The table below lists the minimum optical phonon frequency, Young's modulus, longitudinal speed of sound and transverse speed of sound of 6 crystals of space group Cmmm that contain oxygen, all of which were calculated with HSE06 in the unnamed code.

```
crystal   min. optical phonon at Γ (cm⁻¹)  Young's modulus (GPa)  longitudinal speed of sound (km/s)  transverse speed of sound (km/s)
La4TeSO4                               35                   75.7                               4.278                               2.2
LaWO4                                 −83                  152.0                               5.798                               2.7
InWO4                                  98                  240.2                               6.373                               3.3
ScWO4                                 119                  261.2                               7.150                               3.8
InMoO4                                −66                  240.7                               7.252                               3.8
AlMoO4                                159                  382.9                               9.343                               5.4
```

In most cases, the crystals with a higher Young's modulus are also the ones whose minimum optical phonon frequency is higher, so the two properties tend to rise together. Not all crystals fit this pattern, as the case of LaWO4 and La4TeSO4 shows: the Young's modulus of LaWO4 is higher (152.0 GPa against 75.7 GPa), while its minimum optical phonon frequency is lower (−83 cm⁻¹ against 35 cm⁻¹). Whenever a frequency in the table is negative, it indicates an imaginary mode, and the structure is then not stable in this form.